# Table of Poisson's ratio, formation energy, longitudinal speed of sound and Young's modulus for crystals that contain calcium

The Poisson's ratio, formation energy, longitudinal speed of sound and Young's modulus of 11 crystals that contain calcium were calculated with PET-OMat-S, using UPET 0.3.1, and are given in the table.

```
crystal	Poisson's ratio	formation energy (eV/atom)	longitudinal speed of sound (km/s)	Young's modulus (GPa)
CaLiBi (P4/nmm)	0.20	-0.7772	3.42	55.4
Ca3Mg3N4 (P2/m)	0.27	-0.7219	7.09	103.7
CaSnS2 (Cmmm)	0.26	-1.2807	5.01	77.2
CaCuBi (half-Heusler)	0.27	-0.4620	3.56	69.4
SrCaH4 (Pmn2_1)	0.20	-0.5592	5.45	72.1
CaY2Se4 (P2/m)	0.23	-1.9322	4.13	64.4
CaLi2Ag3 (P-3m1)	0.31	-0.2389	3.33	40.9
Ba2CaN2 (I4/mmm)	0.30	-0.2947	3.88	47.9
Ca2ZnPt (Amm2)	0.30	-0.6625	3.54	53.6
Ca2Ge (antifluorite)	0.23	-0.5984	4.80	54.1
Ca2CdPd (Amm2)	0.31	-0.4980	3.51	41.2
```

Crystals with a higher longitudinal speed of sound mostly have a higher Young's modulus, with some exceptions. Compare Ba2CaN2 and CaLiBi. Ba2CaN2 has a higher longitudinal speed of sound (3.88 km/s vs 3.42 km/s), but its Young's modulus is lower: 47.9 GPa vs 55.4 GPa.